A table of effective hole mass, density, minimum direct gap and volume per atom for crystals of four elements

In this example, VASP 6.6.1 and r2SCAN were used to calculate the effective hole mass, density, minimum direct gap and volume per atom for 9 crystals of four elements, and the results are collected in the table below.

| crystal | structure | hole mass (mₑ) | density (g/cm³) | minimum direct gap (eV) | volume per atom (Å³) |
|---|---|---|---|---|---|
| CsLuBr2Cl2 | R3m | 1.9 | 4.4 | 4.9 | 33.67 |
| La2YAlO6 | C2/m | 1.4 | 6.2 | 4.7 | 13.04 |
| NaLaHf2O6 | I-42m | 1.2 | 7.8 | 4.6 | 13.17 |
| Hf2TiSiO8 | Pm | 1.9 | 7.2 | 2.4 | 10.74 |
| Mg4Te2SeS | P3m1 | 0.6 | 3.3 | 2.3 | 28.78 |
| ScGaIn2N4 | R-3m | 0.5 | 7.2 | 1.7 | 11.57 |
| LiInCd2Se4 | I-42m | 0.4 | 5.0 | 1.6 | 27.62 |
| MgZn3Cd4O8 | Pm | 0.5 | 5.9 | 0.7 | 13.99 |
| AlGa5Sb4As2 | Cm | 0.1 | 5.2 | 0.4 | 26.84 |

A quick scan shows that the minimum direct gap ranges from 0.4 eV for AlGa5Sb4As2 up to 4.9 eV for CsLuBr2Cl2. As a general pattern, the minimum direct gap tends to be larger where the effective hole mass is larger. Some crystals may not follow it. Looking closely, Hf2TiSiO8 and La2YAlO6 do not fit the pattern. The effective hole mass is 1.9 mₑ for Hf2TiSiO8 and 1.4 mₑ for La2YAlO6, while the minimum direct gap is 2.4 eV for Hf2TiSiO8 and 4.7 eV for La2YAlO6, so the minimum direct gap of Hf2TiSiO8 is smaller.